# Calculated density of states near the Fermi level and formation energy for a set of crystals that contain molybdenum

Here are the calculated density of states near the Fermi level and formation energy for 11 crystals that contain molybdenum, obtained with PBEsol in VASP 6.6.1. The mean atomic mass in the table is not a calculated result. It follows from the formula.

```
crystal	structure	DOS within 0.2 eV of the Fermi level (states/eV per atom)	mean atomic mass (u)	formation energy (eV/atom)
NbAlMoC	P-6m2	0.42	57.0	-0.407
Li2MoGeSe6	R-3	0.52	65.6	-0.388
TiCu2Mo	Pmmm	0.98	67.7	0.079
TiCu2Mo	P4mm	1.04	67.7	0.100
AlRu2Mo	P4/mmm	0.65	81.3	-0.265
Nb3Co2Mo	Fmm2	0.94	82.1	-0.152
Ti2Ru3Mo	P4/mmm	0.64	82.5	-0.419
TiNbMo2	Cmmm	1.04	83.2	-0.083
Ru4Mo3	R-3m	1.20	98.9	0.148
Ta2CoMo	Heusler	0.77	129.2	-0.132
OsMo	WC type	0.82	143.1	0.069
```

The formation energy is highest for Ru4Mo3 (0.148 eV/atom) and lowest for Ti2Ru3Mo (-0.419 eV/atom). In most cases, the crystal with the higher formation energy also has the higher density of states near the Fermi level. TiCu2Mo (Pmmm) and TiNbMo2 go against this. The formation energy of TiCu2Mo (Pmmm) is higher (0.079 eV/atom against -0.083 eV/atom), but its density of states near the Fermi level is lower (0.98 states/eV per atom against 1.04 states/eV per atom).